**Films with (100) faces and their ionisation energy and band gap**

We calculate the ionisation energy and band gap of 7 films with (100) faces with LDA in VASP, and the following table reports the results. The geometries rest on r2SCAN, with which we relax each crystal before the calculations reported here.

| crystal | crystal structure | film | ionisation energy (eV) | band gap (eV) |
|---|---|---|---|---|
| Si2Ge(100) | Imm2 | 7.8 Å, H-capped | 4.72 | 1.097 |
| ScTaO4(100) | I-4m2 | 5.9 Å | 6.63 | 2.167 |
| ThSiO4(100) | I4_1/amd | 10.7 Å | 7.16 | 4.265 |
| Li2CN2(100) | I4/mmm | 7.3 Å | 5.19 | 3.583 |
| Sc3InN4(100) | I4/mmm | 11.3 Å | 4.31 | 1.138 |
| Zn3Se2S(100) | Cmc2_1 | 17.6 Å | 5.99 | 1.731 |
| Al4GaSb5(100) | Imm2 | 8.7 Å | 5.01 | 0.716 |

The table shows a general tendency for the ionisation energy to rise as the band gap rises. Sc3InN4(100) and Al4GaSb5(100) depart from the trend. With a band gap of 1.138 eV, Sc3InN4(100) exceeds Al4GaSb5(100) (0.716 eV), yet the ionisation energy of Sc3InN4(100), 4.31 eV, is lower than that of Al4GaSb5(100), 5.01 eV.